**Calculated density and mean nearest-neighbour distance across crystals of space group I-42m that contain selenium**

The table below collects the calculated density and mean nearest-neighbour distance of 7 crystals of space group I-42m that contain selenium, obtained with r2SCAN in VASP.

```
crystal     density (g/cm³)  mean nearest-neighbour distance (Å)
BaAg2GeSe4            5.724                                2.577
ZrCdCu2Se4            5.465                                2.479
TiCdCu2Se4            5.368                                2.449
Zn2InAgSe4            5.502                                2.508
AgAu2PSe4             7.137                                2.398
CoCu2GeSe4            5.591                                2.394
MgGa2Se4              4.500                                2.451
```

No clear connection between the density and the mean nearest-neighbour distance appears in these data. Of the crystals listed, AgAu2PSe4 has the highest density, 7.137 g/cm³, and MgGa2Se4 the lowest, 4.500 g/cm³.